# Computed minimum direct gap and mean nearest-neighbour distance for crystals of space group Cm

The minimum direct gap and mean nearest-neighbour distance in this table came from PBE+D3(BJ) calculations run in CP2K, one for each of the 13 crystals of space group Cm.

| crystal | minimum direct gap (eV) | mean nearest-neighbour distance (Å) |
|---|---|---|
| LiAlBr2Cl2 | 3.207 | 2.412 |
| AlAgBr2Cl2 | 2.458 | 2.457 |
| Al3InN4 | 2.273 | 1.921 |
| MgZn2CdS4 | 1.919 | 2.378 |
| AlGaIn2O6 | 1.677 | 1.943 |
| MgZn2CdSe4 | 1.186 | 2.502 |
| MgZn2CdTe4 | 1.096 | 2.689 |
| Al4SbAs2P | 1.025 | 2.434 |
| Sn2SeS3 | 0.997 | 2.630 |
| SnSeS | 0.865 | 2.659 |
| MgZn2CdO4 | 0.720 | 2.018 |
| AlGaInAs3 | 0.492 | 2.487 |
| Al4Ga4P7N | 0.326 | 2.252 |

Put side by side, mean nearest-neighbour distance and minimum direct gap showed no clear relation for these crystals. We grouped together the 3 crystals that contain gallium. Their minimum direct gap averaged 0.832 eV, while the other crystals averaged 1.575 eV.